# Crystals of two elements: minimum optical phonon frequency, shear modulus, elastic constant C11 and elastic constant C12

Using SevenNet-0 in SevenNet, we obtained the minimum optical phonon frequency, shear modulus, elastic constant C11 and elastic constant C12 of 11 crystals of two elements. The table shows them.

\begin{tabular}{lrrrrr}
\hline
crystal & structure & min. optical phonon at Γ (cm⁻¹) & shear modulus (GPa) & C11 (GPa) & C12 (GPa) \\
\hline
NaN3 & R-3m & 143 & 12.1 & 36 & 12.07 \\
Li3Y & Fm-3m & 158 & 8.9 & 31 & 18.75 \\
Nb2Se5 & I4/mmm & -64 & 14.8 & 85 & 62.86 \\
TiCu3 & Cu3Au type & 147 & 20.2 & 113 & 71.97 \\
Al2Fe5 & R-3m & 134 & 52.7 & 222 & 85.81 \\
Sn3N4 & P6\_3/m & 54 & 28.4 & 143 & 91.24 \\
CoNi8 & I4/mmm & 174 & 80.8 & 354 & 123.91 \\
GeO2 & rutile & 159 & 115.0 & 257 & 134.65 \\
Ta3Cu2 & I4/mmm & 70 & 24.2 & 212 & 193.21 \\
Nb2Mo3 & I4/mmm & 96 & 36.2 & 283 & 211.95 \\
MnCo3 & P-6m2 & 113 & 94.5 & 412 & 240.54 \\
\hline
\end{tabular}

For shear modulus, GeO2 stands at the top with 115.0 GPa. Li3Y stands at the bottom with 8.9 GPa. A trend links the two properties. When the elastic constant C11 is higher, the shear modulus is usually higher as well. An exception is CoNi8. Its elastic constant C11 of 354 GPa is higher than the 257 GPa of GeO2. Its shear modulus of 80.8 GPa is lower than the 115.0 GPa of GeO2. In the phonon table, a negative frequency represents an imaginary one. An imaginary frequency implies that the structure is unstable in this form.